**Table of outward shift of the neighbours, maximum shift of a host atom and defect formation energy, point defects in crystals that contain hafnium**

The table below lists the outward shift of the neighbours, maximum shift of a host atom and defect formation energy of 13 point defects in crystals that contain hafnium, calculated with MACE-MPA-0+D3(BJ) in MACE.

```
crystal     crystal structure                                                                  defect  mean outward shift of neighbours (Å)  max. shift of a host atom (Å)  defect formation energy (eV)
ZrHf2TiS8                   –              S vacancy (next to 2 Hf and 1 Ti), sheet, cell of 35 atoms                                 0.317                            0.3                         2.447
ZrHfSi2O8               I-4m2                       Hf-on-Si antisite (site 2 of 2), cell of 36 atoms                                 0.234                            0.3                         1.351
HfSnSeS3                 P3m1                               S vacancy (site 2 of 3), cell of 23 atoms                                 0.146                            0.1                         3.743
HfSnSe2S2                P3m1  Hf vacancy, −3.6% biaxial strain in the (0001) plane, cell of 23 atoms                                 0.134                            1.0                         6.541
ZrHf3Se3S5                 Pm                               S vacancy (site 2 of 5), cell of 23 atoms                                 0.125                            0.1                         3.877
Hf3TiO8                  C222                               O vacancy (site 1 of 3), cell of 35 atoms                                 0.114                            0.2                         5.839
HfTiS4                     Pc                                     Hf-on-Ti antisite, cell of 24 atoms                                 0.065                            0.1                        -0.871
ZrHf3O8                 I-42m                       Zr-on-Hf antisite (site 2 of 2), cell of 24 atoms                                 0.029                            0.0                         0.633
ZrHf2TiO8               I-42m                                     Zr-on-Hf antisite, cell of 24 atoms                                 0.026                            0.0                         0.632
HfGeTe4                Cmc2_1                                            Ge vacancy, cell of 35 atoms                                -0.008                            0.2                         1.271
HfSeS                    P3m1                             Hf vacancy (next to 6 Se), cell of 35 atoms                                -0.115                            0.2                         7.112
Sr2HfSnO6                I4/m                                     Hf-on-Sr antisite, cell of 30 atoms                                -0.220                            0.4                         3.417
ZrHfGe2O8                 I-4                               O vacancy (site 2 of 2), cell of 23 atoms                                -0.326                            0.3                         4.339
```

Comparing the defect formation energy with the outward shift of the neighbours across the table reveals no clear pattern. The outward shift of the neighbours ranges from -0.326 Å for the O vacancy in ZrHfGe2O8 to 0.317 Å for the S vacancy in ZrHf2TiS8. The defect energies are for neutral defects, with atoms exchanged against the pure elements.